**A table of density of states near the Fermi level and maximum atomic spin moment for point defects in crystals that contain aluminium**

In the following table, 10 point defects in crystals that contain aluminium are compared by their density of states near the Fermi level and maximum atomic spin moment, each value calculated with r2SCAN in the unnamed code. Prior to the calculations reported here, each structure was relaxed with PBEsol.

| crystal | crystal structure | defect | DOS within 0.4 eV of the Fermi level (states/eV per atom) | max. spin moment of an atom (μB) |
|---|---|---|---|---|
| AlCo2 | P-3m1 | Al vacancy, cell of 35 atoms | 0.59 | 2.175 |
| Mn6AlCuC2 | P4/mmm | Ti-doped, cell of 40 atoms | 0.58 | 2.856 |
| Mn3AlIr4 | Im-3m | Si-doped, cell of 32 atoms | 0.45 | 3.729 |
| AlCoCu2 | R-3m | Cu vacancy, cell of 35 atoms | 0.49 | 2.003 |
| Al2Co3GeO8 | Imm2 | Co vacancy (4-fold site), cell of 27 atoms | 0.28 | 2.575 |
| Al4CoNiPt2 | Amm2 | Co-on-Al antisite (site 1 of 2), +1.5% biaxial strain in the (001) plane, cell of 32 atoms | 0.39 | 1.820 |
| Al4CoNi3 | Im-3m | Ni-on-Al antisite, cell of 32 atoms | 0.39 | 1.292 |
| Al4CoCu2Ir | Cmm2 | Fe-doped, cell of 32 atoms | 0.15 | 2.176 |
| Ti2Al3Co3 | R3m | 16.7% Cd | 0.87 | 2.160 |
| AlCo | C2/m | Al-on-Co antisite, cell of 36 atoms | 0.54 | 0.925 |

Comparing density of states near the Fermi level with maximum atomic spin moment across the table reveals no clear pattern. The maximum atomic spin moment spans from 0.925 μB for the Al-on-Co antisite in AlCo up to 3.729 μB for Si-doped Mn3AlIr4.